For 11 antimony-doped crystals that contain tin, the change in volume per atom, distance to the site's neighbours and density of states near the Fermi level listed here were calculated with PBEsol, using the unnamed code.

| crystal | crystal structure | defect | change in volume (%) | mean distance to neighbours (Å) | DOS within 0.4 eV of the Fermi level (states/eV per atom) |
|---|---|---|---|---|---|
| Si5Ge5SnC | Pm | Sb-doped, cell of 24 atoms | 3.356 | 2.620 | 0.14 |
| Ge11Sn5 | Pmm2 | Sb-doped, cell of 32 atoms | 0.837 | 2.689 | 0.13 |
| GeSn2Te4 | P-1 | Sb-doped, cell of 35 atoms | 0.360 | 3.047 | 0.38 |
| Si3Ge3Sn2C2 | R3m | Sb-doped, cell of 30 atoms | 0.647 | 2.202 | 0.21 |
| AuSn4 | C2/c | Sb-doped, cell of 30 atoms | −0.046 | 2.970 | 0.42 |
| Si5Sn3 | P1 | Sb-doped, cell of 32 atoms | 1.970 | 2.759 | 0.21 |
| Th2Sn3Bi3 | R-3m | Sb-doped, cell of 32 atoms | 0.062 | 3.395 | 0.59 |
| Ge2Sn | P3m1 | Sb-doped, cell of 24 atoms | 1.095 | 2.673 | 0.15 |
| SiSn | Cm | Sb-doped, cell of 32 atoms | 0.051 | 2.688 | 0.20 |
| Si3Ge3Sn2 | Cm | Sb-doped, cell of 32 atoms | 1.698 | 2.722 | 0.13 |
| GeSn2C | P-4m2 | Sb-doped, cell of 32 atoms | 0.448 | 2.438 | 0.21 |

Among the 7 crystals that contain germanium, the mean density of states near the Fermi level is 0.19 states/eV per atom, compared with 0.35 states/eV per atom for the remaining ones. A larger change in volume per atom is, for the most part, accompanied by a lower density of states near the Fermi level. Against this tendency, Sb-doped Si5Sn3 has a larger change in volume per atom than Sb-doped Ge11Sn5 (1.970 % against 0.837 %) but a higher density of states near the Fermi level (0.21 states/eV per atom against 0.13 states/eV per atom).